### Values of effective electron mass, effective hole mass and minimum direct gap in sheets that contain tungsten

Below are calculated effective electron mass, effective hole mass and minimum direct gap for 6 sheets that contain tungsten. The values come from PBE calculations run in CP2K. Structure relaxation was done separately, with r2SCAN+D3(BJ), before these calculations.

| crystal | form | electron mass (mₑ) | hole mass (mₑ) | minimum direct gap (eV) |
|---|---|---|---|---|
| W3SeS5 | 2 layers | 0.3 | 1.0 | 1.49 |
| W2TeSe3 | 2 layers | 0.6 | 0.4 | 1.30 |
| W2MoS6 | single layer | 0.3 | 3.5 | 1.66 |
| WMoSe2S2 | single layer | 0.4 | 0.5 | 1.62 |
| WMo2Se3S3 | 2 layers | 0.5 | 1.2 | 1.33 |
| WMoS4 | 2 layers | 0.4 | 1.0 | 1.65 |

A larger minimum direct gap mostly goes with a smaller effective electron mass. Compare WMoS4 and W3SeS5: minimum direct gap 1.65 eV and 1.49 eV, effective electron mass 0.4 mₑ and 0.3 mₑ. Despite the larger minimum direct gap, WMoS4 has the larger effective electron mass. W2MoS6 marks the upper end of the minimum direct gap range with 1.66 eV, and W2TeSe3 the lower end with 1.30 eV.